### Crystals of space group I4/mmm, calculated net spin moments per atom

VASP calculations with AM05 gave the net spin moments per atom of the 9 crystals of space group I4/mmm set out in the table. The crystal structures had been relaxed beforehand with PBEsol. The mean atomic mass is not a calculated result. It follows directly from the formula.

```
crystal        net moment per atom (μB)  mean atomic mass (u)
Fe12PdPt3                          2.03                  85.1
Fe3Co5                             1.94                  57.8
ZrGa2Fe2                           0.82                  68.5
K2MnF4                             0.71                  29.9
BaMn2As2                           0.70                  79.4
K2CoF4                             0.43                  30.4
Ta2FeRuPb4O12                      0.30                  77.0
KFe2As2                            0.27                  60.1
BaCo2As2                           0.02                  81.0
```

Net spin moment per atom runs from 0.02 μB for BaCo2As2 up to 2.03 μB for Fe12PdPt3. Net spin moment per atom and mean atomic mass do not appear to be connected in any clear way across these crystals. Averaged over the 3 crystals that contain arsenic, the net spin moment per atom is 0.33 μB. For the remainder the average is 1.04 μB. K2MnF4 and BaMn2As2 have almost the same net spin moment per atom (0.71 μB and 0.70 μB), yet their values of mean atomic mass differ clearly: 29.9 u against 79.4 u.